# Computed change in volume per atom, density of states near the Fermi level and distance to the site's neighbours for point defects in crystals that contain lithium

For 12 point defects in crystals that contain lithium, the change in volume per atom, density of states near the Fermi level and distance to the site's neighbours were calculated with PBE using the unnamed plane-wave code. The results are tabulated below.

| crystal | crystal structure | defect | change in volume (%) | DOS within 0.4 eV of the Fermi level (states/eV per atom) | mean distance to neighbours (Å) |
|---|---|---|---|---|---|
| LiAl | Fd-3m | In-doped, cell of 32 atoms | 3.0 | 0.220 | 2.8407 |
| LiRh2Si2 | P4/mbm | Sb-doped, cell of 30 atoms | 2.9 | 0.307 | 2.7279 |
| LiZnFe2As2 | P4mm | In-doped, cell of 24 atoms | 2.7 | 0.631 | 2.7706 |
| LiTi2Ag | P4mm | 12.5% Hf | 1.8 | 0.624 | 2.9896 |
| LiInO | P4/mmm | F-doped, cell of 24 atoms | 1.5 | 0.148 | 2.3119 |
| Li2AuP | P6_3/mmc | 25% Mg | 1.4 | 0.139 | 2.5827 |
| Li3Al2Pd3 | Pmm2 | Ag-doped, cell of 32 atoms | 0.9 | 0.400 | 2.7652 |
| LiCo2O4 | P2/m | 12.5% Fe | 0.3 | 0.537 | 1.8796 |
| Li2Ga4PtRh | R-3m | 25% Pd, +2% biaxial strain in the (0001) plane | 0.2 | 0.304 | 2.7101 |
| Li5Al4 | C2/m | Zn-doped, cell of 72 atoms | -0.3 | 0.166 | 2.9028 |
| Li7Pb2 | Cmmm | Cd-doped, cell of 36 atoms | -0.5 | 0.225 | 3.0844 |
| Li2Mg | Cmcm | Cd-doped, cell of 36 atoms | -0.9 | 0.478 | 3.1338 |

The distance to the site's neighbours and the density of states near the Fermi level did not follow each other in any clear way here. In-doped LiZnFe2As2 and Ag-doped Li3Al2Pd3 had nearly the same distance to the site's neighbours (2.7706 Å and 2.7652 Å) but clearly different values of density of states near the Fermi level (0.631 states/eV per atom and 0.400 states/eV per atom).